Collected here are 7 crystals that contain magnesium together with their mean nearest-neighbour distance and density, as calculated in UPET with PET-OMAD-S. Unlike the other columns, the mean atomic mass is not calculated but taken from the chemical formula.

```
crystal	structure	mean nearest-neighbour distance (Å)	density (g/cm³)	mean atomic mass (u)
MgTl3	P6_3/mmc	3.32	10.0	159.4
Mg2CdHg2Te5	I-4m2	2.80	5.9	120.0
Mg4Cd2Te3Se2S	Cm	2.61	4.2	74.6
Mg3ZnTe2Se2	Cmmm	2.75	5.1	68.9
Mg2Ge	P4/nmm	2.70	3.3	40.4
Mg2AsP7	P1	2.28	2.9	34.0
MgGeO2	R-3m	2.19	4.8	32.2
```

Crystals with a larger mean nearest-neighbour distance tend to have a higher mean atomic mass as well. One exception is Mg3ZnTe2Se2, which has a larger mean nearest-neighbour distance than Mg4Cd2Te3Se2S (2.75 Å against 2.61 Å) but a lower mean atomic mass (68.9 u against 74.6 u). At 3.32 Å, the mean nearest-neighbour distance of MgTl3 is the largest in the table. At the other end stands MgGeO2, whose mean nearest-neighbour distance of 2.19 Å is the smallest.